This table lists the minimum optical phonon frequency and mean nearest-neighbour distance of 13 crystals that contain aluminium, calculated with optB88-vdW in CP2K 2026.2. Unlike the other columns, the mean atomic mass is obtained from the formula alone.

```
crystal     structure  min. optical phonon at Γ (cm⁻¹)  mean nearest-neighbour distance (Å)  mean atomic mass (u)
Al2TeSe2          R3m                           -101.2                               2.6299                    68
Al6CuIr         P-6m2                            -68.0                               2.5149                    52
Cs2AlAgCl6      Fm-3m                             58.5                               2.6551                    61
BaAl4          I4/mmm                             65.7                               2.8840                    49
AlInAsP           R3m                             65.7                               2.5014                    62
Al3BAs2P2        P3m1                             68.9                               2.2698                    38
La2AlSi          Amm2                             70.7                               2.9048                    83
Al5As4P          Imm2                             79.0                               2.4439                    47
AlAsN2           P3m1                             97.9                               1.9377                    32
YAlInN3          P3m1                            100.7                               2.2603                    45
Al2PN            P3m1                            153.5                               2.0358                    25
AlCuO2           R-3m                            158.5                               1.9054                    31
LiAlS2           R-3m                            182.5                               2.4812                    25
```

The minimum optical phonon frequency ranges from -101.2 cm⁻¹ for Al2TeSe2 to 182.5 cm⁻¹ for LiAlS2. As a tendency, the minimum optical phonon frequency is lower for crystals whose mean atomic mass is higher. One case that departs from this is La2AlSi, whose mean atomic mass of 83 u exceeds the 52 u of Al6CuIr, while its minimum optical phonon frequency of 70.7 cm⁻¹ is higher than the -68.0 cm⁻¹ of Al6CuIr. A second departure from the tendency appears in the comparison of Al5As4P with Al3BAs2P2. Here Al5As4P has the higher mean atomic mass (47 u versus 38 u), whereas its minimum optical phonon frequency, 79.0 cm⁻¹, is higher than the 68.9 cm⁻¹ computed for Al3BAs2P2.

Negative entries in the phonon frequency table stand for imaginary frequencies. Where these occur, the structure is not stable in this form.